# Calculated band gaps of crystals that contain zinc

We ran HSE06 calculations in the unnamed plane-wave code on 17 crystals that contain zinc and collected their band gaps in the table below. We did not relax the structures again here. They come from an earlier relaxation with r2SCAN. Keep in mind that the mean atomic mass is fixed by the formula and is not an output of the calculations.

```
crystal             band gap (eV)  mean atomic mass (u)
ZnPbO3 (R-3)                  1.4                 64.12
ZnNiCu2 (P4/mmm)              0.0                 62.79
SrZn2O3 (Immm)                3.0                 44.40
ZnTe (zinc blende)            2.3                 96.49
ScZnAlO4 (Imma)               5.2                 28.76
Zn3P2 (Ia-3)                  1.1                 51.62
ZrTi2Zn3N6 (P31m)             2.5                 38.93
ZrZnNi4 (F-43m)               0.0                 65.23
ZnGeN2 (P3m1)                 0.6                 41.51
Zn2AlAgSO3 (Cm)               1.8                 43.21
ZnCdO2 (R3m)                  1.2                 52.45
MgZn5Te6 (P-31m)              0.0                 93.07
Zn2CuAg (P4/mmm)              0.0                 75.54
ZnO (P4_2/mnm)                2.5                 40.69
Zn3Pt (P-6m2)                 0.0                 97.81
ZnO2 (Pa-3)                   4.5                 32.46
Zn3P2 (Pn-3m)                 0.0                 51.62
```

The mean band gap is 2.8 eV among the 7 crystals that contain oxygen and 0.7 eV among the rest. On the whole, the mean atomic mass goes down as the band gap goes up. Expect some exceptions. Take ZnTe (band gap 2.3 eV, mean atomic mass 96.49 u) and Zn3P2 (Pn-3m) (band gap 0.0 eV, mean atomic mass 51.62 u). The first has the larger band gap, but its mean atomic mass is higher, which goes against the trend.